Crystals that contain tungsten: densities of states near the Fermi level

For 14 crystals that contain tungsten, we collect here the densities of states near the Fermi level as obtained from r2SCAN calculations carried out in VASP 6.6.1. Structural relaxation had been carried out beforehand with PBE, and these structures were used without change. The mean atomic mass listed in the table follows from the formula alone and was not computed.

<table>
<tr><th>crystal</th><th>DOS within 0.2 eV of the Fermi level (states/eV per atom)</th><th>mean atomic mass (u)</th></tr>
<tr><td>HfVW (Imma)</td><td>1.258</td><td>137.8</td></tr>
<tr><td>CrW2 (P-3m1)</td><td>0.802</td><td>139.9</td></tr>
<tr><td>NbVW2 (P2/m)</td><td>0.778</td><td>127.9</td></tr>
<tr><td>Hf2VWSi4 (Pmmm)</td><td>0.644</td><td>88.0</td></tr>
<tr><td>PdWGe (P-62m)</td><td>0.641</td><td>121.0</td></tr>
<tr><td>WPb2 (P6_222)</td><td>0.583</td><td>199.4</td></tr>
<tr><td>TiNi4W (C2/m)</td><td>0.582</td><td>77.7</td></tr>
<tr><td>WTeS6 (R-3)</td><td>0.463</td><td>63.0</td></tr>
<tr><td>HfWO4 (I-4m2)</td><td>0.444</td><td>71.1</td></tr>
<tr><td>TiWN (P31m)</td><td>0.396</td><td>81.9</td></tr>
<tr><td>Cs2TiWCl6 (P-3m1)</td><td>0.253</td><td>71.0</td></tr>
<tr><td>ReWO6 (P4/mmm)</td><td>0.168</td><td>58.3</td></tr>
<tr><td>WTeO2 (P4/mmm)</td><td>0.125</td><td>85.9</td></tr>
<tr><td>NbWCN (P3m1)</td><td>0.109</td><td>75.7</td></tr>
</table>

A higher mean atomic mass generally goes along with a higher density of states near the Fermi level in this set. Among the departures from this tendency is WTeO2. Its mean atomic mass of 85.9 u exceeds the 63.0 u of WTeS6, whereas its density of states near the Fermi level (0.125 states/eV per atom) is lower than the 0.463 states/eV per atom found for WTeS6. If we separate the 3 crystals that contain vanadium from the rest, their mean density of states near the Fermi level is 0.893 states/eV per atom, against 0.415 states/eV per atom for the others.